## Films that contain tellurium: surface energy, minimum direct gap, electron affinity and ionisation energy

Listed here are 15 films that contain tellurium together with their surface energy, minimum direct gap, electron affinity and ionisation energy. The values were computed with PBEsol in GPAW 26.7.0.

\begin{tabular}{lrrrrrr}
\hline
crystal & crystal structure & film & surface energy (J/m²) & minimum direct gap (eV) & electron affinity (eV) & ionisation energy (eV) \\
\hline
Bi2Sb2Te5Se(010) & Cm & 4.3 Å & 0.27 & 1.2 & 3.62 & 4.8 \\
GeSnTe2(11-20) & C2/m & 8.6 Å & 0.31 & 0.5 & 4.09 & 4.4 \\
MgCdTe2(11-20) & P3m1 & 6.9 Å & 0.31 & 2.2 & 3.44 & 5.6 \\
YInTeSe(11-20) & R3m & 4.2 Å & 0.45 & 1.7 & 3.37 & 5.0 \\
Mg3TeSeS(100) & Imm2 & 10.7 Å & 0.46 & 2.1 & 3.46 & 5.5 \\
CdPbTeSe(11-20) & P3m1 & 4.6 Å & 0.18 & 2.2 & 3.29 & 5.2 \\
NaInTe2(101) & I4/mcm & 5.4 Å & 0.21 & 1.5 & 3.08 & 4.3 \\
ZnCdTeSe(11-20) & P3m1 & 8.5 Å & 0.16 & 1.6 & 3.90 & 5.5 \\
Te5Se(100) & C2 & 11.8 Å & 0.69 & 0.6 & 4.46 & 5.0 \\
Zn2HgTe2Se(100) & Imm2 & 8.6 Å & 0.26 & 1.2 & 4.05 & 5.2 \\
Pb5Te3Se2(010) & C2/m & 12.6 Å & 0.23 & 0.8 & 3.68 & 4.5 \\
LiGaTe2(11-20) & R3m & 8.7 Å & 0.20 & 1.1 & 4.25 & 5.3 \\
Te8S(100) & C2 & 14.7 Å & 0.21 & 0.5 & 4.21 & 4.7 \\
Sn2Sb2Te5(010) & Cm & 12.4 Å & 0.24 & 0.5 & 4.09 & 4.5 \\
BaHfTe3(100) & Pnma & 4.0 Å & 0.68 & 0.3 & 4.36 & 4.6 \\
\hline
\end{tabular}

In general, the minimum direct gap is smaller where the electron affinity is larger. An exception is found in MgCdTe2(11-20) and NaInTe2(101): the electron affinity of MgCdTe2(11-20) is larger (3.44 eV against 3.08 eV), but its minimum direct gap of 2.2 eV is larger than the 1.5 eV of NaInTe2(101). The 3 crystals that contain cadmium have a mean minimum direct gap of 2.0 eV. The others have a mean of 1.0 eV.